Band gaps of crystals of space group Cm that contain arsenic

We calculate the band gaps of 10 crystals of space group Cm that contain arsenic. We use PBE+D3(BJ) and run the calculations in VASP. The table below shows the results. PBE provides the relaxed structures. The calculations here start from them. No calculation gives the mean atomic mass. We take it from the formula.

```
crystal        band gap (eV)  mean atomic mass (u)
Al3Ga2As2P3              1.6                    46
Al4InAs2P3               1.3                    47
Al2Ga2InAs2P3            1.1                    55
AlGa2In2As2P3            0.7                    64
Al6Sb3AsP2               0.4                    55
AlGa7As8                 0.3                    70
Ca4LiGaAs4               0.2                    54
Ga2In3As2P3              0.2                    73
Al2In4Sb3As3             0.0                    92
AlGa2InSb2As2            0.0                    84
```

The table shows a trend. The mean atomic mass is usually lower in crystals whose band gap is larger. Ca4LiGaAs4 has a band gap of 0.2 eV and a mean atomic mass of 54 u. AlGa2In2As2P3 has a larger band gap, 0.7 eV. Its mean atomic mass, 64 u, is nonetheless higher. This pair goes against the trend. Group the crystals. Those that contain phosphorus (6 of them) average 0.9 eV in band gap. The remaining ones average 0.1 eV.